For 13 crystals of space group P4/mmm that contain nickel, we calculated the volume per atom, Young's modulus and elastic constant C44 with SevenNet-l3i5, using SevenNet 0.13.0. The results are collected in the table below. No calculation was needed for the mean atomic mass, which is given by the formula.

```
crystal   volume per atom (Å³)  Young's modulus (GPa)  C44 (GPa)  mean atomic mass (u)
CoNi3Ge8                  15.2                   42.0         16                 68.00
Al8CoNi3                  15.1                   75.5         27                 37.57
Sr2Ni2O5                  12.8                  117.4         34                 41.40
Al4NiCu                   15.9                  108.9         46                 38.36
NiRuSi2                   12.1                  144.3         61                 53.98
Ni5SiAs                   12.0                  154.0         80                 56.64
NbNi2Rh                   13.5                  166.6         84                 78.30
AlNi2Cu                   11.5                  154.0         91                 51.98
Fe2Ni5Pt                  11.8                  183.3         91                 75.03
MnFeNi6                   11.1                  203.7        109                 57.87
FeNi6Pt                   11.4                  216.7        111                 75.39
Mn3Co2Ni                  12.1                  181.5        121                 56.90
FeNiIr2                   12.7                  258.2        137                124.74
```

- In most cases, the crystal with the higher Young's modulus also has the higher elastic constant C44.
- An example that does not fit is MnFeNi6, whose Young's modulus (203.7 GPa) is higher than that of Mn3Co2Ni (181.5 GPa), although its elastic constant C44 (109 GPa) is lower than that of Mn3Co2Ni (121 GPa).
- FeNiIr2 has the highest elastic constant C44 in the table, 137 GPa, and CoNi3Ge8 the lowest, 16 GPa.
- Averaged over the 4 crystals that contain iron, the elastic constant C44 is 112 GPa. For the rest it is 62 GPa.